The table below gives Poisson's ratio and transverse speed of sound for 8 crystals of four elements. All values were obtained from SevenNet-l3i5 calculations carried out in SevenNet 0.13.0.

\begin{tabular}{lrr}
\hline
crystal & Poisson's ratio & transverse speed of sound (km/s) \\
\hline
Na2HIO (Pnma) & 0.318 & 1.4 \\
Ba2SrZr3O9 (P4/mmm) & 0.258 & 3.9 \\
Y6AlGaC2 (Fm-3m) & 0.272 & 3.1 \\
Li2NbSbO6 (P4/m) & 0.234 & 4.4 \\
Lu3GaInN5 (R3m) & 0.314 & 2.8 \\
ZnCdRh4O8 (F-43m) & 0.415 & 2.0 \\
CaZnSn2O6 (R3) & 0.325 & 2.8 \\
MgZn3Cd2O6 (Cm) & 0.379 & 2.3 \\
\hline
\end{tabular}

The transverse speed of sound and the Poisson's ratio broadly move in opposite directions: a higher transverse speed of sound usually goes with a lower Poisson's ratio. An example that departs from the trend is MgZn3Cd2O6. Its transverse speed of sound of 2.3 km/s lies above the 1.4 km/s of Na2HIO, yet its Poisson's ratio is higher: 0.379 against 0.318. The transverse speed of sound ranges from 1.4 km/s for Na2HIO to 4.4 km/s for Li2NbSbO6. The calculations say nothing about whether all of these crystals can be made, and several of them exist so far only on paper.